The table below lists the substitution energy and density of states near the Fermi level of 9 phosphorus-doped crystals, all calculated with PBE+D3(BJ) in GPAW.

```
crystal,crystal structure,defect,substitution energy (eV),DOS within 0.4 eV of the Fermi level (states/eV per atom)
NbVW2S8,Pmm2,"P-doped, cell of 24 atoms",1.84,0.411
ZrHfTi2Se8,P2/m,"P-doped, cell of 24 atoms",1.64,0.291
TaWSe4,P-6m2,"P-doped, cell of 24 atoms",1.21,0.472
VMoSeS3,P3m1,"P-doped, cell of 24 atoms",1.27,0.463
TaS3,P2_1/m,"P-doped, cell of 48 atoms",0.95,0.125
Re2SeS3,Pm,"P-doped, cell of 24 atoms",0.17,0.301
RhTe2,CdI2 type,"P-doped, cell of 27 atoms",0.80,0.527
PtSnSe4,P-3m1,"P-doped, cell of 24 atoms",0.51,0.253
TaSe2,P6_3/mmc,"P-doped, cell of 24 atoms",1.36,0.645
```

If you compare the substitution energy column with the density of states near the Fermi level column, there is no clear pattern between them in this set. The highest density of states near the Fermi level in the table belongs to P-doped TaSe2 (0.645 states/eV per atom). The lowest belongs to P-doped TaS3 (0.125 states/eV per atom).